**Calculated band gap, ionisation energy and electron affinity of films that contain zinc**

We report the band gap, ionisation energy and electron affinity of 11 films that contain zinc, calculated at the PBE+D3(BJ) level with GPAW. All structures had been relaxed with PBE before these calculations.

```
crystal         crystal structure    film  band gap (eV)  ionisation energy (eV)  electron affinity (eV)
LiZnSb(10-10)              P6_3mc  15.5 Å           0.34                    4.24                    3.90
ZnS(11-20)               wurtzite   5.8 Å           2.76                    6.28                    3.52
ZnSiN2(11-20)                R-3m   7.1 Å           0.18                    4.58                    4.40
ZnCdTe2(11-20)               P3m1   9.0 Å           1.71                    5.42                    3.71
LiZnP(110)           half-Heusler  10.2 Å           1.19                    4.15                    2.96
Zn2SeS(11-20)                P3m1   7.9 Å           2.32                    6.03                    3.71
MgZn2SeS2(100)              I-4m2   4.0 Å           2.87                    5.95                    3.08
ZnTe(110)             zinc blende  10.9 Å           1.61                    5.21                    3.59
ZnBeTeS(11-20)                R3m   7.8 Å           2.27                    5.30                    3.04
ZnCdO2(11-20)                P3m1   6.9 Å           0.93                    5.85                    4.92
MgZnSe2(11-20)               P3m1   8.3 Å           2.37                    6.09                    3.73
```

In this set, the band gap spans 0.18 eV (ZnSiN2(11-20)) to 2.87 eV (MgZn2SeS2(100)). As a general tendency, the ionisation energy is higher in crystals whose band gap is larger. Compare LiZnP(110) and ZnSiN2(11-20): the band gap is larger for LiZnP(110) (1.19 eV against 0.18 eV), while the ionisation energy of LiZnP(110) is lower (4.15 eV against 4.58 eV). For the 4 crystals that contain sulfur, the band gap averages 2.55 eV. The other crystals average 1.19 eV.